Calculations with MACE-MPA-0 in MACE supply the mean nearest-neighbour distance and shear modulus of the 8 crystals that contain manganese shown below.

```
crystal     structure  mean nearest-neighbour distance (Å)  shear modulus (GPa)
MnMoN2          P-6m2                               2.0973               169.06
Mn2Ni5Pt         Cmmm                               2.5412               100.61
TiNb2MnP2      Pmn2_1                               2.4573                89.39
MnFe2Co          Imma                               2.4724                81.88
Mn2Co2SiGe      P-6m2                               2.3806                70.76
MnCd3O4        P4/mmm                               2.3607                46.25
LiMnS2           R-3m                               2.4808                28.16
Mg2MnS3         I-4m2                               2.4487                15.25
```

The highest shear modulus in the table belongs to MnMoN2 (169.06 GPa). The lowest is that of Mg2MnS3 (15.25 GPa). No clear relation between the mean nearest-neighbour distance and the shear modulus can be discerned in this table. A similar mean nearest-neighbour distance, 2.4573 Å for TiNb2MnP2 and 2.4487 Å for Mg2MnS3, is accompanied here by a distinct difference in shear modulus, 89.39 GPa as compared with 15.25 GPa.